The table lists the density of states near the Fermi level, Fermi velocity and density of 10 crystals that contain palladium, calculated with HSE06 in the unnamed plane-wave code.

| crystal | DOS within 0.2 eV of the Fermi level (states/eV per atom) | mean Fermi velocity (×10⁵ m/s) | density (g/cm³) |
|---|---|---|---|
| InNiCuPd (Pmmm) | 0.236 | 6.103 | 9.99 |
| Cu2Pd (I4/mmm) | 0.183 | 11.973 | 9.94 |
| PdRuO2 (R-3m) | 0.421 | 4.949 | 8.81 |
| AgPd3 (I4/mmm) | 0.748 | 4.139 | 11.39 |
| AuPd2Sn (Heusler) | 0.305 | 11.975 | 13.09 |
| PdGe (zinc blende) | 0.398 | 10.861 | 6.84 |
| NiPd2Sn (Heusler) | 0.411 | 8.456 | 10.81 |
| Cu3Pd (I4/mmm) | 0.236 | 11.079 | 9.63 |
| TiPd (P2_1/m) | 0.770 | 3.865 | 8.34 |
| LiPd (CsCl type) | 0.181 | 12.254 | 7.16 |

Of the crystals in the table, TiPd has the highest density of states near the Fermi level, 0.770 states/eV per atom, and LiPd the lowest density of states near the Fermi level, 0.181 states/eV per atom. A higher Fermi velocity is, for the most part, accompanied by a lower density of states near the Fermi level. PdGe and InNiCuPd depart from this pattern. The Fermi velocity is higher for PdGe (10.861 ×10⁵ m/s) than for InNiCuPd (6.103 ×10⁵ m/s), yet the density of states near the Fermi level of PdGe, at 0.398 states/eV per atom, is higher than the 0.236 states/eV per atom found for InNiCuPd.